Calculated density, minimum optical phonon frequency, maximum zone-centre phonon frequency without LO shift and formation energy: crystals of space group P4/mmm that contain nitrogen

Each row holds one of 9 crystals of space group P4/mmm that contain nitrogen. The columns give density, minimum optical phonon frequency, maximum zone-centre phonon frequency without LO shift and formation energy. The values come from calculations with PBEsol in VASP.

\begin{tabular}{lrrrr}
\hline
crystal & density (g/cm³) & min. optical phonon at Γ (cm⁻¹) & max. phonon at Γ, no LO shift (cm⁻¹) & formation energy (eV/atom) \\
\hline
ZrNbN2 & 7.913 & 159.91 & 535.00 & -1.577 \\
Mg3BN3 & 2.802 & 145.31 & 1740.80 & -0.913 \\
HfMoCN & 11.432 & 124.25 & 586.59 & -0.751 \\
Sc5AlN6 & 4.306 & 22.51 & 748.78 & -1.913 \\
Ca2MgPN & 2.708 & 13.66 & 591.01 & -1.009 \\
Au2HgN & 11.500 & -82.38 & 497.07 & 0.840 \\
LiAu2N & 9.993 & -97.71 & 630.47 & 0.240 \\
InAu2N & 9.764 & -236.00 & 519.48 & 0.732 \\
NbPbNO2 & 8.707 & -334.70 & 540.44 & -1.527 \\
\hline
\end{tabular}

Crystals with a higher density mostly have a higher formation energy as well. The rule has exceptions. One exception is ZrNbN2. Its density of 7.913 g/cm³ exceeds the 2.802 g/cm³ of Mg3BN3. Its formation energy, -1.577 eV/atom, is nevertheless lower than the -0.913 eV/atom of Mg3BN3.

The mean formation energy is 0.604 eV/atom for crystals that contain gold. There are 3 of them. The remaining crystals average -1.282 eV/atom. At 0.840 eV/atom, Au2HgN has the highest formation energy in the table. At the other end stands Sc5AlN6, with -1.913 eV/atom. The table gives imaginary phonon frequencies with a negative sign. Any such entry indicates that this form of the structure is unstable.